The cohesive energies below are computed values. We got them with r2SCAN+rVV10 in the unnamed code, for 7 crystals that contain oxygen. Everything is calculated except the mean atomic mass. That one you read off the formula.

```
crystal              mean atomic mass (u)  cohesive energy (eV/atom)
HfO2 (Pbca)                          70.2                       7.98
Ta2O5 (Pmmn)                         63.1                       7.52
Ta2O5 (Pbam)                         63.1                       7.52
Ta2O5 (Cmmm)                         63.1                       7.51
Ta2O5 (C2/m)                         63.1                       7.49
TiO2 (P2_1/c)                        26.6                       6.89
Li2O (antifluorite)                  10.0                       4.04
```

Which crystal has the highest cohesive energy? That's HfO2, at 7.98 eV/atom. The lowest belongs to Li2O, at 4.04 eV/atom. Put the cohesive energy next to the mean atomic mass. Mostly, when one goes up, so does the other. Average the cohesive energy over the 4 crystals that contain tantalum. You get 7.51 eV/atom. Over the rest, 6.30 eV/atom.